**Computed electron affinity, ionisation energy and minimum direct gap of selected films with (10-10) faces**

Listed here are 6 films with (10-10) faces together with their electron affinity, ionisation energy and minimum direct gap, each obtained from a WC calculation in GPAW 26.7.0. The crystal structures had been relaxed with r2SCAN before these calculations.

| crystal | crystal structure | film | electron affinity (eV) | ionisation energy (eV) | minimum direct gap (eV) |
|---|---|---|---|---|---|
| SiC(10-10) | wurtzite | 16.0 Å, H-capped | 2.485 | 4.88 | 2.817 |
| MgS(10-10) | wurtzite | 13.9 Å | 3.335 | 6.40 | 3.121 |
| Mg3Zn2CdTe6(10-10) | P31m | 20.1 Å | 3.857 | 5.51 | 1.654 |
| GaSb(10-10) | wurtzite | 7.5 Å | 4.067 | 4.60 | 0.686 |
| CdSe(10-10) | wurtzite | 7.6 Å | 4.418 | 5.72 | 1.301 |
| ZnO(10-10) | wurtzite | 11.4 Å | 4.900 | 5.76 | 0.861 |

In general, the electron affinity tends to be smaller where the minimum direct gap is larger, though not in every case. For MgS(10-10) (minimum direct gap 3.121 eV, electron affinity 3.335 eV) and SiC(10-10) (minimum direct gap 2.817 eV, electron affinity 2.485 eV), the tendency fails: the larger minimum direct gap belongs to MgS(10-10), yet its electron affinity is larger. Of all entries, GaSb(10-10) has the smallest minimum direct gap at 0.686 eV, and MgS(10-10) the largest at 3.121 eV.